Here we have calculated the volume per atom and density for 10 crystals of space group Pnma, using PBE as the method and VASP as the program, and collected the results in a table.

\begin{tabular}{lrr}
\hline
crystal & volume per atom (Å³) & density (g/cm³) \\
\hline
HfCrC & 13.3 & 10.099 \\
TlAgSe & 25.4 & 8.528 \\
LiTaO3 & 10.7 & 7.297 \\
AgBiS & 29.3 & 6.599 \\
Sc2Se3 & 21.4 & 5.073 \\
ZrP2 & 16.8 & 5.047 \\
CuSbS2 & 21.3 & 4.863 \\
ZnSeO4 & 13.3 & 4.351 \\
Mg2SnS4 & 22.3 & 3.148 \\
Li3AsO4 & 11.1 & 2.984 \\
\hline
\end{tabular}

Sorting the table by density leaves the values of volume per atom in no recognisable order, so the two appear unrelated in this set. To find the density, we divide the mean atomic mass by the volume per atom. With the mass in u and the volume in Å³, this ratio is multiplied by 1.6605 to turn it into g/cm³.